Table of phonon-limited resistivity at 300 K, product of resistivity and mean free path and volume per atom for crystals that contain silicon

The table lists the phonon-limited resistivity at 300 K, product of resistivity and mean free path and volume per atom of 7 crystals that contain silicon. All values were calculated with PBEsol in the unnamed plane-wave code.

| crystal | structure | resistivity from phonons at 300 K (μΩ cm) | resistivity × mean free path (×10⁻¹⁶ Ω m²) | volume per atom (Å³) |
|---|---|---|---|---|
| ZrTaSi2 | R-3m | 47.5 | 12.9 | 17.73 |
| HfWSi | Ima2 | 43.1 | 24.3 | 16.00 |
| NiIrSi2 | Pmm2 | 24.1 | 14.7 | 12.41 |
| TiSiGe | F222 | 12.7 | 13.1 | 14.63 |
| TaNbSi4 | P4/mmm | 10.7 | 12.9 | 14.44 |
| Ni2SiGe | Pmm2 | 10.1 | 12.6 | 12.05 |
| CoNiSi4 | P4/mmm | 7.0 | 14.7 | 12.64 |

Crystals with a higher phonon-limited resistivity at 300 K mostly have a larger volume per atom as well. NiIrSi2 and TaNbSi4 break the tendency. With 24.1 μΩ cm, the phonon-limited resistivity at 300 K of NiIrSi2 is higher than the 10.7 μΩ cm of TaNbSi4. Its volume per atom, 12.41 Å³, is smaller than the 14.44 Å³ of TaNbSi4. The mean volume per atom is 12.37 Å³ for the 3 crystals that contain nickel. It is 15.70 Å³ for the remaining ones.